# A comparison of maximum shift of a host atom, outward shift of the neighbours and defect formation energy across point defects in crystals that contain cobalt

This table collects calculated maximum shift of a host atom, outward shift of the neighbours and defect formation energy for 11 point defects in crystals that contain cobalt. The calculations were carried out in VASP with PBEsol.

| crystal | crystal structure | defect | max. shift of a host atom (Å) | mean outward shift of neighbours (Å) | defect formation energy (eV) |
|---|---|---|---|---|---|
| TiCoSb | R3m | Co-on-Ti antisite, −2% biaxial strain in the (111) plane, cell of 24 atoms | 0.0 | −0.012 | 3.20 |
| Co2P | I4/mmm | Co vacancy, +1.5% biaxial strain in the (001) plane, cell of 23 atoms | 0.1 | 0.025 | 1.61 |
| CoNi3Si8 | Pm-3m | Co-on-Si antisite, cell of 24 atoms | 0.1 | 0.063 | 0.96 |
| Co3NiSi8 | Cmmm | Si-on-Co antisite (site 2 of 2), cell of 24 atoms | 0.1 | 0.127 | 3.03 |
| ZnCoSiO4 | Imma | Co-on-Si antisite, cell of 28 atoms | 0.1 | 0.096 | 4.24 |
| CoSi2 | fluorite | Si-on-Co antisite, cell of 24 atoms | 0.1 | 0.144 | 3.21 |
| TiCo2Sn | Heusler | Sn-on-Co antisite, cell of 32 atoms | 0.2 | 0.138 | 3.56 |
| Co2NiS4 | spinel | S-on-Ni antisite, cell of 28 atoms | 0.2 | 0.190 | 3.21 |
| HfCo2 | cubic Laves | Co-on-Hf antisite, cell of 24 atoms | 0.2 | −0.054 | 1.88 |
| InCo3SnS2 | R-3m | S-on-In antisite, cell of 28 atoms | 0.4 | −0.327 | 1.29 |
| CoRuSi2Sb2 | R3m | Ru vacancy, cell of 23 atoms | 0.6 | −0.040 | 0.64 |

The defect formation energy ranges from 0.64 eV for the Ru vacancy in CoRuSi2Sb2 up to 4.24 eV for the Co-on-Si antisite in ZnCoSiO4. Crystals whose defect formation energy is higher mostly turn out to have a larger outward shift of the neighbours as well. The Co-on-Hf antisite in HfCo2 goes against this. Its defect formation energy is higher than that of the Co-on-Si antisite in CoNi3Si8 (1.88 eV against 0.96 eV), yet its outward shift of the neighbours is smaller (−0.054 Å against 0.063 Å). In these results the defects are neutral, and the energies correspond to atoms being exchanged with the pure elements.